For 9 crystals that contain aluminium, the maximum zone-centre phonon frequency without LO shift and minimum optical phonon frequency were calculated with CHGNet 0.3.0 using the chgnet package, and the results are given in the following table.

```
crystal                    max. phonon at Γ, no LO shift (cm⁻¹)  min. optical phonon at Γ (cm⁻¹)
AlFeO3 (R3c)                                                685                           169.60
Al4C3 (R-3m)                                                693                           141.70
CaAl2 (cubic Laves)                                         304                           107.54
LaAlO3 (cubic perovskite)                                   644                            90.01
LaAl2BiO6 (I-42m)                                           702                          -104.02
LaLuAl2O6 (I-42m)                                           738                          -133.99
La3Al2FeO9 (P-3m1)                                          736                          -138.19
LaAl2FeO6 (I-42m)                                           728                          -163.74
LuAlBi2O6 (P4/mmm)                                          815                          -272.16
```

No crystal in the table exceeded LuAlBi2O6 in maximum zone-centre phonon frequency without LO shift (815 cm⁻¹), and none fell below CaAl2 (304 cm⁻¹). The table showed a tendency for the maximum zone-centre phonon frequency without LO shift to be lower in crystals where the minimum optical phonon frequency was higher. This tendency did not hold for AlFeO3 and CaAl2. Although AlFeO3 had the higher minimum optical phonon frequency (169.60 cm⁻¹ against 107.54 cm⁻¹), its maximum zone-centre phonon frequency without LO shift of 685 cm⁻¹ was higher than the 304 cm⁻¹ of CaAl2. In the table of phonon frequencies, a negative value stood for an imaginary frequency, which meant that the structure was not stable in this form.